**Calculated mean nearest-neighbour distance, density and maximum atomic spin moment for crystals of three elements**

The table lists the mean nearest-neighbour distance, density and maximum atomic spin moment of 10 crystals of three elements, as calculated with PBEsol in VASP 6.6.1. Unlike the other values, the mean atomic mass is obtained from the formula alone.

```
crystal   structure  mean nearest-neighbour distance (Å)  density (g/cm³)  max. spin moment of an atom (μB)  mean atomic mass (u)
NiCuO2         C2/m                                 1.85             6.33                             0.665                  38.6
VGeO4       P-42_1m                                 1.90             5.40                             0.980                  31.3
CdCo4O5          Cm                                 1.92             6.20                             2.229                  42.8
ScFeO3         P4mm                                 1.92             4.13                             3.770                  29.8
TaVO4        I4_1md                                 1.97             7.53                             1.734                  49.3
CoNi2Cu        P3m1                                 2.44             9.38                             1.625                  60.0
MnNi2Cu2     I4/mmm                                 2.47             8.93                             2.791                  59.9
CoAgRu         I4mm                                 2.50            11.08                             0.184                  89.3
Mn2FePt       F-43m                                 2.53            11.97                             2.879                  90.2
MnNi3Pt2     P4/mmm                                 2.54            13.80                             3.338                 103.5
```

A mean nearest-neighbour distance of 2.54 Å is calculated for MnNi3Pt2, the largest value in the table. The smallest, 1.85 Å, belongs to NiCuO2. Crystals with a larger mean nearest-neighbour distance tend to have a higher mean atomic mass as well. ScFeO3 does not follow this tendency. Compared with NiCuO2, it has the larger mean nearest-neighbour distance (1.92 Å against 1.85 Å), but the lower mean atomic mass (29.8 u against 38.6 u).